We calculate the work function and surface energy of 17 films with (0001) faces with PBEsol, using VASP 6.6.1, and collect the results in the table below.

| crystal | crystal structure | film | work function (eV) | surface energy (J/m²) |
|---|---|---|---|---|
| BaSn3(0001) | P6_3/mmc | 5.4 Å | 2.975 | 0.50 |
| Zr2Ta3(0001) | R-3m | 9.8 Å | 3.126 | 2.00 |
| Ti2O3(0001) | R-3c | 7.0 Å | 3.126 | 1.83 |
| Y(0001) | hcp | 11.1 Å | 3.316 | 1.11 |
| Sc(0001) | hcp | 5.1 Å | 3.417 | 1.30 |
| Lu(0001) | hcp | 10.7 Å | 3.450 | 1.28 |
| SrIn3(0001) | P6_3/mmc | 5.0 Å | 3.474 | 0.60 |
| TiW2(0001) | CdI2 type | 8.2 Å | 4.121 | 3.92 |
| Te(0001) | P3_221 | 4.0 Å | 4.177 | 0.61 |
| VSi2(0001) | P6_422 | 12.6 Å | 4.193 | 2.39 |
| Ti3Pb(0001) | P6_3/mmc | 4.7 Å | 4.225 | 1.50 |
| ScZn3(0001) | P6_3/mmc | 4.3 Å | 4.356 | 1.32 |
| Cu3Sn(0001) | P6_3/mmc | 4.3 Å | 4.484 | 1.12 |
| InMo3Se3(0001) | P6_3/m | 11.2 Å | 4.533 | 1.02 |
| Ag(0001) | P6_3/mmc | 11.7 Å | 4.562 | 1.01 |
| GaFe3(0001) | P6_3/mmc | 4.1 Å | 4.918 | 2.13 |
| Rh3W(0001) | P6_3/mmc | 10.8 Å | 5.332 | 2.78 |

We find no clear connection between the work function and the surface energy of these crystals. Separating the 3 crystals that contain titanium from the rest gives mean values of surface energy of 2.42 J/m² and 1.37 J/m², respectively. Although the work function of TiW2(0001) (4.121 eV) is close to that of VSi2(0001) (4.193 eV), the two differ clearly in surface energy, with 3.92 J/m² and 2.39 J/m².